## Data on crystals that contain iron: density and volume per atom

Calculations with MACE-MPA-0 in MACE 0.3.16 provided the density and volume per atom for the 21 crystals that contain iron in the following table. From the formula alone follows the mean atomic mass, so this column is not a calculated result.

| crystal | density (g/cm³) | volume per atom (Å³) | mean atomic mass (u) |
|---|---|---|---|
| NdFeSi (P4/nmm) | 6.518 | 19.38 | 76.1 |
| YFe2Ge2 (I4/mmm) | 7.185 | 15.99 | 69.2 |
| FeRh2Sb (I4/mmm) | 10.472 | 15.20 | 95.9 |
| La2FeBiO6 (R-3) | 7.139 | 14.85 | 63.9 |
| Al6FeMo (C2/m) | 4.630 | 14.06 | 39.2 |
| FeMo (P4/mmm) | 9.286 | 13.57 | 75.9 |
| NbFePb2O6 (P4/mmm) | 8.185 | 13.37 | 65.9 |
| Fe5Ni2Pt3 (P4/mmm) | 12.389 | 13.16 | 98.2 |
| MnFeW2Si4 (Pmm2) | 9.360 | 13.10 | 73.9 |
| Fe3Rh3AsP2 (Pm) | 8.663 | 13.06 | 68.1 |
| TiFe2 (P6_3/mmc) | 6.843 | 12.91 | 53.2 |
| Mn3GaFe3Ge (P4mm) | 7.931 | 12.42 | 59.3 |
| Ta2FeO6 (P4_2/mnm) | 7.829 | 12.11 | 57.1 |
| InFe3C (Pm-3m) | 8.339 | 11.72 | 58.9 |
| Fe2SiGe (P2_1) | 7.524 | 11.72 | 53.1 |
| Mn2FeSnO6 (R3) | 5.527 | 11.43 | 38.0 |
| MnFe3 (P4/mmm) | 8.100 | 11.40 | 55.6 |
| FeNi2 (Cmcm) | 8.484 | 11.30 | 57.7 |
| ScTiFe2O6 (R3) | 4.428 | 11.27 | 30.1 |
| MnFe2Si (R-3m) | 7.448 | 10.85 | 48.7 |
| FeCo2NiB4 (Pm) | 7.339 | 7.80 | 34.5 |

Of all entries, Fe5Ni2Pt3 has the highest density (12.389 g/cm³) and ScTiFe2O6 the lowest (4.428 g/cm³). Where the density is higher, the mean atomic mass is in most cases higher too.

Compared with NdFeSi, MnFe3 has the higher density (8.100 g/cm³ against 6.518 g/cm³), but its mean atomic mass, 55.6 u, is lower than the 76.1 u of NdFeSi. With a volume per atom of 19.38 Å³, against 11.40 Å³ for MnFe3, NdFeSi ends up less dense even though its atoms weigh more. In the data for FeNi2 and YFe2Ge2, too, the tendency does not hold. The density is higher for FeNi2 (8.484 g/cm³) than for YFe2Ge2 (7.185 g/cm³), yet the mean atomic mass of FeNi2 is lower, with 57.7 u against 69.2 u. Although its atoms are heavier, YFe2Ge2 is the less dense of the two because they take up more room, 15.99 Å³ per atom against 11.30 Å³ for FeNi2. Averaged over the 3 crystals that contain nickel, the density is 9.404 g/cm³, compared with 7.523 g/cm³ for the rest.